The 8 films that contain cadmium in this table are compared by ionisation energy and band gap. The calculations used PBE and were run in CP2K 2026.2. The structures were not relaxed with the method used here but were obtained earlier with PBEsol.

```
crystal,crystal structure,film,ionisation energy (eV),band gap (eV)
ZnCdAsI(11-20),R3m,8.9 Å,5.2,1.41
HfCdAs2O8(100),I-4m2,6.9 Å,7.5,2.78
CdAs2O6(11-20),P-31m,4.9 Å,7.6,2.32
Cd4HgSe4S(11-20),R3m,4.3 Å,5.6,1.91
K2ZnCdBi2(11-20),P-6m2,4.8 Å,3.5,0.99
Cd3Hg3TeSe2S3(10-10),P31m,12.8 Å,5.5,0.80
Mg3Cd2O5(010),Immm,4.4 Å,5.1,1.67
ZnCdSeS(11-20),P3m1,8.1 Å,6.0,2.01
```

With some exceptions, the crystals with higher ionisation energies are also those with larger band gaps. Compare Cd3Hg3TeSe2S3(10-10) (ionisation energy 5.5 eV, band gap 0.80 eV) with Mg3Cd2O5(010) (ionisation energy 5.1 eV, band gap 1.67 eV). The ionisation energy is higher for Cd3Hg3TeSe2S3(10-10), but the band gap is smaller, contrary to the tendency.